**Calculated longitudinal speed of sound, Debye temperature, shear modulus and elastic constant C11 for crystals that contain aluminium**

Below are 15 crystals that contain aluminium with their longitudinal speed of sound, Debye temperature, shear modulus and elastic constant C11. All values were calculated in UPET at the PET-OMat-S level.

| crystal | longitudinal speed of sound (km/s) | elastic Debye temperature (K) | shear modulus (GPa) | C11 (GPa) |
|---|---|---|---|---|
| AlB2AsP2 (I-4m2) | 8.221 | 655.3 | 81.8 | 227 |
| Ba2LaAl3O9 (P-3m1) | 6.524 | 509.0 | 72.5 | 265 |
| AlNiPt (I4mm) | 4.753 | 327.1 | 62.9 | 242 |
| AlCoNi (P3m1) | 6.010 | 472.8 | 71.2 | 255 |
| LiAl2AgTe4 (I-4) | 3.432 | 190.4 | 14.7 | 47 |
| Li2TiAl (Heusler) | 6.504 | 531.6 | 39.2 | 75 |
| HfAlCu (half-Heusler) | 4.795 | 338.7 | 59.4 | 202 |
| TaAl2Co (P4/mmm) | 5.567 | 414.7 | 78.1 | 227 |
| ZnAl4As4Se (R3m) | 5.409 | 358.7 | 37.6 | 120 |
| NbAl5 (P6_322) | 7.357 | 583.3 | 78.3 | 190 |
| MnAl2 (P4/mmm) | 7.043 | 556.9 | 68.5 | 230 |
| Al6CoPtRh4 (P4/mmm) | 5.740 | 409.2 | 72.5 | 270 |
| Al3NiPtRh (P4mm) | 5.271 | 352.3 | 56.4 | 216 |
| AlGa2In2Sb5 (I-4m2) | 3.729 | 216.9 | 22.4 | 75 |
| HfNbAlN3 (P3m1) | 6.874 | 577.9 | 130.6 | 399 |

Where the shear modulus is higher, the elastic constant C11 tends to be higher as well. Compare NbAl5 with AlNiPt: NbAl5 has the higher shear modulus (78.3 GPa against 62.9 GPa) but the lower elastic constant C11 (190 GPa against 242 GPa). AlB2AsP2 and Ba2LaAl3O9 also go against the trend. AlB2AsP2 has the higher shear modulus (81.8 GPa against 72.5 GPa), yet its elastic constant C11 is lower (227 GPa against 265 GPa). Range of elastic constant C11: from 47 GPa for LiAl2AgTe4 up to 399 GPa for HfNbAlN3.

Bear in mind that some of these crystals exist only on paper. Calculations like these do not show whether they can be made.